**Transverse speed of sound, longitudinal speed of sound and bulk modulus of crystals that contain tantalum from calculation**

For 15 crystals that contain tantalum, the transverse speed of sound, longitudinal speed of sound and bulk modulus listed here were calculated with MACE-MPA-0, using MACE 0.3.16.

```
crystal,structure,transverse speed of sound (km/s),longitudinal speed of sound (km/s),bulk modulus (GPa)
Hf3Ta5N8,Amm2,3.317,6.08,327
Ta2NbCo2Cu,I4/mmm,2.036,4.47,176
Ti2TaNbC4,P4/mmm,5.105,8.54,308
TaSiP,P4/nmm,3.241,5.60,154
ZrTaNb4N6,P3m1,4.235,8.10,377
TaV2CN2,Amm2,3.747,7.37,329
Ta8B3C,P422,2.845,5.30,262
TaNi2Si2,I4/mmm,2.228,4.96,166
HfTa2NbV2C4,Pm,3.221,6.13,251
NaTa2O5,Cmmm,2.880,5.82,175
TaWC2,P4/mmm,3.272,6.39,396
Ta2NbVC4,P4/mmm,4.360,7.58,343
Ta3Nb4VC5N3,Cm,3.021,6.47,294
YTaW2Mo2,Imm2,2.212,4.70,193
TiTa2Ru3,P-3m1,1.439,4.40,213
```

Between TiTa2Ru3 and Ti2TaNbC4 lies the full spread in longitudinal speed of sound, from 4.40 km/s to 8.54 km/s. Broadly, the transverse speed of sound and the longitudinal speed of sound move in the same direction: the higher the one, the higher the other, with some exceptions. An exception appears with Hf3Ta5N8 and Ta3Nb4VC5N3. Although Hf3Ta5N8 has the higher transverse speed of sound (3.317 km/s against 3.021 km/s), its longitudinal speed of sound of 6.08 km/s is lower than the 6.47 km/s of Ta3Nb4VC5N3.